Calculations with PET-OMAD-S, performed in UPET, provide the maximum zone-centre phonon frequency without LO shift, elastic constant C12 and elastic constant C11 of 11 crystals that contain palladium, which are shown in the table.

| crystal | structure | max. phonon at Γ, no LO shift (cm⁻¹) | C12 (GPa) | C11 (GPa) |
|---|---|---|---|---|
| Li2GaPd | F-43m | 418.99 | 65 | 87.63 |
| PdS | P4_2/mmc | 412.34 | 54 | 137.07 |
| Li4CdPdPb2 | R3m | 317.82 | 34 | 84.10 |
| Pd5Pt3 | R-3m | 239.09 | 195 | 321.97 |
| PdWGe | P4/nmm | 233.57 | 201 | 216.84 |
| La2Pd3Pt3 | P-4m2 | 201.37 | 107 | 205.56 |
| Y4Pd4SiBi | P4/m | 196.35 | 70 | 126.36 |
| PdBiSe | P2_13 | 178.60 | 66 | 136.18 |
| TaPd | P4/mmm | 173.87 | 99 | 345.95 |
| PdGe2 | fluorite | 168.06 | 98 | 124.19 |
| HfInPd2 | Heusler | 154.63 | 140 | 172.51 |

Crystals with a higher elastic constant C12 tend to have a higher elastic constant C11 as well, although the relation is not strict. Not every pair follows this rule. With 98 GPa against 54 GPa, PdGe2 has a higher elastic constant C12 than PdS, but its elastic constant C11 is lower: 124.19 GPa compared with 137.07 GPa. PdWGe and TaPd also do not follow the tendency. Of the two, PdWGe has the higher elastic constant C12, 201 GPa against 99 GPa. Its elastic constant C11, however, is lower, at 216.84 GPa against 345.95 GPa for TaPd. The values of elastic constant C11 span the interval between Li4CdPdPb2, at 84.10 GPa, and TaPd, at 345.95 GPa. Little separates TaPd and PdGe2 in elastic constant C12 (99 GPa and 98 GPa), but their elastic constant C11 clearly differs, at 345.95 GPa and 124.19 GPa respectively.